Using LDA in SIESTA, we calculate the mean nearest-neighbour distance and density for each of 10 crystals of space group P-3m1 that contain carbon. The table shows the values.

| crystal | mean nearest-neighbour distance (Å) | density (g/cm³) |
|---|---|---|
| VMoC2 | 2.12 | 7.40 |
| Ti2CN | 2.10 | 5.32 |
| TiCrAlC | 2.16 | 4.85 |
| WMoC2 | 2.18 | 12.37 |
| K2PdC2 | 2.08 | 3.10 |
| Ti3CN2 | 2.10 | 5.44 |
| Hf4Al2CN | 2.39 | 10.68 |
| Nb2CS2 | 2.32 | 5.72 |
| TiAlWC | 2.25 | 8.63 |
| Hf3CN2 | 2.24 | 13.89 |

Of all entries, Hf3CN2 shows the highest density (13.89 g/cm³) and K2PdC2 the lowest density (3.10 g/cm³). Crystals with a larger mean nearest-neighbour distance mostly have a higher density as well.

Nb2CS2 and WMoC2 go against this tendency. The mean nearest-neighbour distance of Nb2CS2 is larger (2.32 Å against 2.18 Å), yet its density is lower (5.72 g/cm³ against 12.37 g/cm³). The mean nearest-neighbour distance of TiAlWC is 2.25 Å and that of Hf3CN2 is 2.24 Å, almost the same, yet the density differs clearly, 8.63 g/cm³ against 13.89 g/cm³.